# Calculated values of band gaps, crystals that contain zinc

This table collects calculated band gaps for 9 crystals that contain zinc. The calculations used PBE and were carried out in GPAW. The mean atomic mass is not a calculated result but follows directly from the formula.

```
crystal,structure,band gap (eV),mean atomic mass (u)
ZnSiN2,P2_1/c,3.0,30
Mg2ZnGeO4,P2/m,1.6,31
MgZn2Ge3O6,P3m1,0.5,39
Mg3ZnSe2S2,I4/mmm,0.2,45
ZnAl,R-3m,0.0,46
ZnSnO3,Pnma,1.1,46
Zn6AlSb,R-3m,0.0,68
Mn2ZnPt,P4mm,0.0,93
ZnSnTe2,P6_3mc,0.4,110
```

Ranked by band gap, the crystals largely fall in the reverse order in mean atomic mass, but the match is not exact. ZnSnTe2 is an exception to this: its band gap is larger than that of ZnAl (0.4 eV against 0.0 eV), yet its mean atomic mass is higher (110 u against 46 u).